Using VASP 6.6.1 with PBEsol, I calculated the Fermi velocity and density of states near the Fermi level of 8 crystals of space group Imm2, and these are the values.

\begin{tabular}{lrr}
\hline
crystal & mean Fermi velocity (×10⁵ m/s) & DOS within 0.2 eV of the Fermi level (states/eV per atom) \\
\hline
TaCrN2 & 2.75 & 0.550 \\
La3Sc & 2.18 & 1.701 \\
TiWSi2 & 5.24 & 0.363 \\
Al2NiCu & 6.79 & 0.375 \\
TaNbC2 & 3.28 & 0.810 \\
Co2NiCu & 2.56 & 1.093 \\
Al3Co & 4.54 & 0.344 \\
Ru3Mo & 4.95 & 0.846 \\
\hline
\end{tabular}

Broadly, the density of states near the Fermi level falls as the Fermi velocity rises across the table, though not in every case. Compared with Al3Co, Al2NiCu has a higher Fermi velocity (6.79 ×10⁵ m/s against 4.54 ×10⁵ m/s) and still a density of states near the Fermi level that is higher (0.375 states/eV per atom against 0.344 states/eV per atom). Of all entries, La3Sc shows the highest density of states near the Fermi level, at 1.701 states/eV per atom, while the lowest density of states near the Fermi level belongs to Al3Co, at 0.344 states/eV per atom.